Crystals of space group Pm: density and volume per atom

We calculated the density and volume per atom of 16 crystals of space group Pm with PBEsol, using VASP. The results are listed below. The mean atomic mass was obtained from the formula and is not an output of the runs.

| crystal | density (g/cm³) | volume per atom (Å³) | mean atomic mass (u) |
|---|---|---|---|
| Mg3ZnO4 | 3.54 | 11.86 | 25.29 |
| Fe2Ni3Pd3 | 10.22 | 12.33 | 75.88 |
| Ca4ClF7 | 3.01 | 15.14 | 27.40 |
| KAuH2O2 | 5.82 | 12.84 | 45.01 |
| ZnCd3S4 | 4.73 | 23.30 | 66.36 |
| NiIr3Si2Ge2 | 12.15 | 14.29 | 104.60 |
| Zr2HfMoC2N2 | 8.76 | 12.05 | 63.62 |
| La2Y2N3F3 | 5.84 | 15.78 | 55.46 |
| Al4GaIn5As6P4 | 4.52 | 24.33 | 66.26 |
| CuSbSe2O8 | 4.52 | 14.42 | 39.27 |
| Hf3IrSi4 | 11.00 | 15.85 | 105.00 |
| Ga6Sb3AsP2 | 5.18 | 24.59 | 76.71 |
| PtSn3Te2Se3S3 | 6.27 | 25.16 | 94.96 |
| In2AgAu2Pd5 | 12.74 | 16.47 | 126.35 |
| Al2B2PN3 | 3.17 | 9.73 | 18.57 |
| Al5In3Sb3As2P3 | 4.35 | 25.95 | 67.96 |

Compared pair by pair, the crystal whose mean atomic mass is higher usually has the higher density too. Al5In3Sb3As2P3 and KAuH2O2 go against this tendency. Al5In3Sb3As2P3 has the higher mean atomic mass (67.96 u against 45.01 u), yet its density is lower: 4.35 g/cm³ against 5.82 g/cm³.

Although its atoms are heavier, Al5In3Sb3As2P3 is the less dense of the two. Its atoms take up more room, 25.95 Å³ per atom against 12.84 Å³ for KAuH2O2. Likewise, the density of Ga6Sb3AsP2 is lower than that of Zr2HfMoC2N2 (5.18 g/cm³ against 8.76 g/cm³), even though Ga6Sb3AsP2 has the higher mean atomic mass, 76.71 u against 63.62 u. The volume per atom is 24.59 Å³ for Ga6Sb3AsP2 and 12.05 Å³ for Zr2HfMoC2N2. This difference more than makes up for the heavier atoms of Ga6Sb3AsP2, which is why Ga6Sb3AsP2 has the lower density. Averaged over the 3 crystals that contain aluminium, the density is 4.01 g/cm³. For the rest it is 7.21 g/cm³.